For 14 crystals of space group P4/mmm we calculated the density, Debye temperature and linear thermal expansion coefficient at 300 K with PET-OMAD-S, using UPET, and the results are collected in the following table.

```
crystal    density (g/cm³)  elastic Debye temperature (K)  linear thermal expansion at 300 K (×10⁻⁶/K)
Mg4SiGe               2.58                          459.8                                         15.6
AlPt5P               16.62                          295.7                                         10.4
PdRh                 12.43                          397.6                                         10.6
ScAlIn2               6.17                          291.1                                         17.0
TaNbMo2              11.86                          285.1                                          6.8
LuBi2BrO4             9.06                          291.2                                         17.7
Na4SeS                2.30                          292.4                                         28.3
LaYS2                 5.38                          295.7                                          7.7
Li4SeS                2.36                          446.5                                         28.1
RbKF2                 3.28                          266.2                                         43.4
Rb2BrCl               3.15                          154.0                                         39.0
K4SeS                 2.13                          215.7                                         27.4
TaNbW2               16.11                          255.0                                          6.5
LuBi2ClO4             8.79                          298.3                                         14.5
```

- Crystals with a higher density mostly have a smaller linear thermal expansion coefficient at 300 K.
- Not every pair fits. RbKF2 has a density of 3.28 g/cm³ and K4SeS one of 2.13 g/cm³, so the density of RbKF2 is higher, but the linear thermal expansion coefficient at 300 K of RbKF2 is larger: 43.4 ×10⁻⁶/K, compared with 27.4 ×10⁻⁶/K for K4SeS.
- Likewise, LuBi2BrO4 has a higher density than LaYS2 (9.06 g/cm³ and 5.38 g/cm³, respectively), while its linear thermal expansion coefficient at 300 K is larger (17.7 ×10⁻⁶/K against 7.7 ×10⁻⁶/K).